# Calculated values: mean nearest-neighbour distance and surface energy of films that contain tungsten

The following 13 films that contain tungsten are shown with mean nearest-neighbour distance and surface energy. The calculations used EAM and were run in LAMMPS 22 Jul 2025.

| crystal | crystal structure | film | mean nearest-neighbour distance (Å) | surface energy (J/m²) |
|---|---|---|---|---|
| TiTaW2(010) | Cmm2 | 6.8 Å | 2.76 | 2.1 |
| Ag2W3(010) | Fmmm | 8.9 Å | 2.75 | 1.8 |
| Ta2W2Mo(010) | Fmm2 | 9.1 Å | 2.75 | 2.2 |
| Ta2WMo2(100) | C2/m | 19.4 Å | 2.73 | 2.4 |
| AgW3(010) | Cmmm | 6.6 Å | 2.73 | 2.0 |
| AgW4(010) | Fmmm | 6.7 Å | 2.73 | 2.1 |
| TaWMo(110) | I4mm | 6.7 Å | 2.73 | 2.2 |
| WMo(100) | Cmmm | 9.5 Å | 2.72 | 2.8 |
| TiW2(100) | Fmmm | 9.5 Å | 2.71 | 2.5 |
| TiW4(100) | C2/m | 6.5 Å | 2.71 | 3.2 |
| WMo4(010) | Fmmm | 4.4 Å | 2.69 | 2.2 |
| W4Mo(0001) | R-3m | 4.6 Å | 2.63 | 3.4 |
| WMo5(100) | C2/m | 3.8 Å | 2.62 | 2.6 |

Where the mean nearest-neighbour distance is larger, the surface energy is mostly lower. One exception is Ta2W2Mo(010) against AgW3(010). Ta2W2Mo(010) has the larger mean nearest-neighbour distance (2.75 Å against 2.73 Å), but its surface energy is higher: 2.2 J/m² against 2.0 J/m². Of these crystals, TiTaW2(010) has the largest mean nearest-neighbour distance, at 2.76 Å. WMo5(100) has the smallest mean nearest-neighbour distance, at 2.62 Å.